# Calculation results for crystals of space group Pm-3m that contain nitrogen, lattice parameter a and maximum atomic spin moment

The table covers 11 crystals of space group Pm-3m that contain nitrogen. Its columns give the lattice parameter a and maximum atomic spin moment. Every value comes from a calculation with PBE in VASP 6.6.1.

| crystal | a (Å) | max. spin moment of an atom (μB) |
|---|---|---|
| VNi3N | 3.7934 | 2.025 |
| Fe3RhN | 3.8411 | 2.591 |
| Mn3ZnN | 3.7833 | 1.438 |
| HfCr3N4 | 4.2976 | 2.682 |
| TlCo3N | 3.8857 | 0.989 |
| Mn3SnN | 3.8731 | 1.045 |
| VCo3N | 3.7501 | 1.349 |
| Co3InN | 3.8480 | 0.954 |
| Cr3SnN | 5.5928 | 1.473 |
| Cu3RhN | 3.8671 | 0.332 |
| Co4N | 3.7214 | 1.930 |

The lattice parameter a and the maximum atomic spin moment are not clearly related here. With 3.7934 Å and 3.8671 Å, the lattice parameter a of VNi3N and Cu3RhN is nearly the same. The maximum atomic spin moment of VNi3N is 2.025 μB, that of Cu3RhN is 0.332 μB. In maximum atomic spin moment, HfCr3N4 leads the table with 2.682 μB. Cu3RhN comes last with 0.332 μB.